# Niobium vacancies: density of states near the Fermi level and defect formation energy

Calculations with PBE in GPAW 26.7.0 provide the density of states near the Fermi level and defect formation energy of the 10 niobium vacancies shown in the table below.

| crystal | crystal structure | defect | DOS within 0.4 eV of the Fermi level (states/eV per atom) | defect formation energy (eV) |
|---|---|---|---|---|
| Hf5Nb3N8 | P2/m | Nb vacancy (site 1 of 2), cell of 31 atoms | 0.3 | 0.6 |
| Ta2Nb2Al10CuAg | I4/mmm | Nb vacancy, cell of 31 atoms | 0.4 | 1.4 |
| NbMn2Al | Heusler | Nb vacancy, cell of 31 atoms | 0.7 | 2.9 |
| Nb4CoP | P4/mcc | Nb vacancy, cell of 23 atoms | 0.9 | 3.0 |
| TaNbN2 | Pmm2 | Nb vacancy, cell of 31 atoms | 0.2 | 3.5 |
| NbReSi4 | C2/m | Nb vacancy, cell of 35 atoms | 0.2 | 3.6 |
| Ta2NbSi6 | C222 | Nb vacancy, cell of 35 atoms | 0.3 | 3.7 |
| Ta2NbC3 | Immm | Nb vacancy, cell of 29 atoms | 0.3 | 3.9 |
| NbW2 | I4/mmm | Nb vacancy, −1.6% biaxial strain in the (001) plane, cell of 26 atoms | 0.6 | 4.6 |
| TiTaNb2C4 | P2/m | Nb vacancy (site 1 of 2), cell of 31 atoms | 0.3 | 5.0 |

Within this set, the highest defect formation energy belongs to the Nb vacancy in TiTaNb2C4 (5.0 eV), while the lowest defect formation energy is found for the Nb vacancy in Hf5Nb3N8 (0.6 eV). Within this set of crystals, the density of states near the Fermi level does not appear to depend on the defect formation energy in any systematic way.

All defects are taken to be neutral. Their energies are given for atoms exchanged with the pure elements.